Calculated maximum atomic spin moment and maximum gap near the Fermi level of point defects in crystals that contain zinc

The table lists maximum atomic spin moment and maximum gap near the Fermi level for 7 point defects in crystals that contain zinc, calculated with HISS in the unnamed plane-wave code. A prior relaxation with r2SCAN supplies the structures used here.

```
crystal     crystal structure                                      defect  max. spin moment of an atom (μB)  max. gap near the Fermi level (eV)
ZnSe              zinc blende  close pair of Fe dopants, cell of 54 atoms                              3.59                                2.80
Cu2ZnSnSe4              I-42m                  Mo-doped, cell of 40 atoms                              1.64                                1.40
Cu2ZnSnS4                 I-4                   W-doped, cell of 32 atoms                              1.25                                1.56
ZnMoO4                      –            B-doped, sheet, cell of 36 atoms                              0.53                                2.58
Zn2Cd2SeS3                R3m  Cd vacancy (site 1 of 2), cell of 31 atoms                              0.39                                2.19
ZnGeO3                   Pnma                  Ga-doped, cell of 40 atoms                              0.22                                4.68
Ba3ZnN2O               P4/mmm                  Ge-doped, cell of 28 atoms                              0.21                                1.00
```

The maximum gap near the Fermi level ranges from 1.00 eV for Ge-doped Ba3ZnN2O to 4.68 eV for Ga-doped ZnGeO3. The maximum atomic spin moment and the maximum gap near the Fermi level show no clear relation here.